GPAW was used with PBE0@PBE for all entries. The table holds band gap, electron affinity and ionisation energy. It covers 7 films with (110) faces that contain germanium. The crystal structures were relaxed beforehand with PBEsol.

| crystal | crystal structure | film | band gap (eV) | electron affinity (eV) | ionisation energy (eV) |
|---|---|---|---|---|---|
| Mg2ZnGeO4(110) | – | 8 Å, Ge at the surface | 3.678 | 1.78 | 5.462 |
| SiGe(110) | zinc blende | 3.9 Å, H-capped | 3.541 | 2.18 | 5.720 |
| Si3Ge2(110) | C2/m | 7.7 Å, H-capped | 2.804 | 2.75 | 5.558 |
| Si2Ge(110) | C2/m | 11.1 Å, H-capped | 2.435 | 3.03 | 5.463 |
| ZnGeP2(110) | I-42d | 3.8 Å | 2.734 | 3.79 | 6.524 |
| SiGeO4(110) | I4_1md | 4.3 Å | 5.785 | 4.65 | 10.434 |
| In2Ge2O7(110) | C2/m | 15.7 Å | 4.118 | 5.05 | 9.172 |

The top value of the ionisation energy belongs to SiGeO4(110): 10.434 eV. The bottom value belongs to Mg2ZnGeO4(110): 5.462 eV. There is a trend here. Where the ionisation energy is higher, the electron affinity is mostly larger as well. Not every pair fits. SiGe(110) has the higher ionisation energy, 5.720 eV compared with 5.463 eV for Si2Ge(110). Its electron affinity, 2.18 eV, is smaller than the 3.03 eV of Si2Ge(110). Consider the crystals that contain oxygen. There are 3 of them. On average their ionisation energy is 8.356 eV, against 5.816 eV for the others.